## Calculated distance to the site's neighbours and change in volume per atom for point defects in crystals that contain aluminium

For 10 point defects in crystals that contain aluminium, I calculated the distance to the site's neighbours and change in volume per atom with PBE in the unnamed code, and the results are in the table below.

| crystal | crystal structure | defect | mean distance to neighbours (Å) | change in volume (%) |
|---|---|---|---|---|
| Al3In | R-3m | Ga-doped, −1.5% biaxial strain in the (111) plane, cell of 36 atoms | 2.9289 | -0.65 |
| Al3NiCu | P3m1 | Fe-doped, cell of 45 atoms | 2.5466 | 0.03 |
| AlInBiP | Pm | Te-doped, cell of 32 atoms | 2.8850 | 0.10 |
| Ti4Al3Ga | Pmmm | Nb-doped, cell of 32 atoms | 2.8455 | 0.22 |
| AlIn3P3N | Amm2 | 25% Ge | 2.3551 | 0.50 |
| AlIn5As6 | Cm | 4.17% Sn | 2.7569 | 1.11 |
| Al2GaIn3Sb6 | P-4m2 | Sn-doped, cell of 24 atoms | 2.9060 | 1.13 |
| Al4SbAsP2 | Pm | 25% Si | 2.4470 | 1.13 |
| AlInSbP | R3m | 25% S | 2.6426 | 2.04 |
| TiNbAl6 | Cmmm | 16.7% Sn | 2.8938 | 5.34 |

As far as this table goes, knowing the change in volume per atom tells you little about the distance to the site's neighbours.